## Results for point defects in crystals that contain arsenic: maximum shift of a host atom and outward shift of the neighbours

We calculated the maximum shift of a host atom and outward shift of the neighbours of 12 point defects in crystals that contain arsenic with PBE, using VASP. The results are collected in the table.

```
crystal,crystal structure,defect,max. shift of a host atom (Å),mean outward shift of neighbours (Å)
Al5Ga2As5P2,R3m,"As-on-P antisite (site 1 of 2), cell of 42 atoms",0.1,0.066
Al2Ga2As3P,Cm,"Ga-on-As antisite (site 2 of 3), cell of 32 atoms",0.1,0.016
AlGaInAs3,P3m1,"As-on-Ga antisite, cell of 24 atoms",0.1,0.097
AlGa5As2P4,P3m1,"As-on-Ga antisite (site 1 of 5), cell of 36 atoms",0.1,0.101
NaMgAs,P4/nmm,"Mg-on-Na antisite, −2.4% biaxial strain in the (001) plane, cell of 24 atoms",0.1,-0.024
GaIn4As5,R3m,"Ga-on-In antisite (site 3 of 4), cell of 30 atoms",0.2,-0.133
AlGa2As3,Cm,"As-on-Al antisite (site 2 of 2), cell of 24 atoms",0.2,0.115
Mg2ZnAsP,P3m1,"As-on-Zn antisite, cell of 30 atoms",0.2,0.141
Pd2PbAs2,P4/nmm,"Pb-on-Pd antisite (5-fold site), cell of 30 atoms",0.3,0.294
GaIn2As2P,Cm,"Ga vacancy (next to 4 As), cell of 23 atoms",0.4,-0.160
Ga2AsN,P-4m2,"N vacancy, cell of 31 atoms",0.7,0.300
Ga6Sb3As2P,Pm,"Ga vacancy (site 4 of 6), cell of 23 atoms",0.8,-0.285
```

Sorting the crystals by maximum shift of a host atom does not bring the outward shift of the neighbours into any recognisable order. Of the crystals in the table, the N vacancy in Ga2AsN has the largest outward shift of the neighbours (0.300 Å) and the Ga vacancy in Ga6Sb3As2P the smallest (-0.285 Å).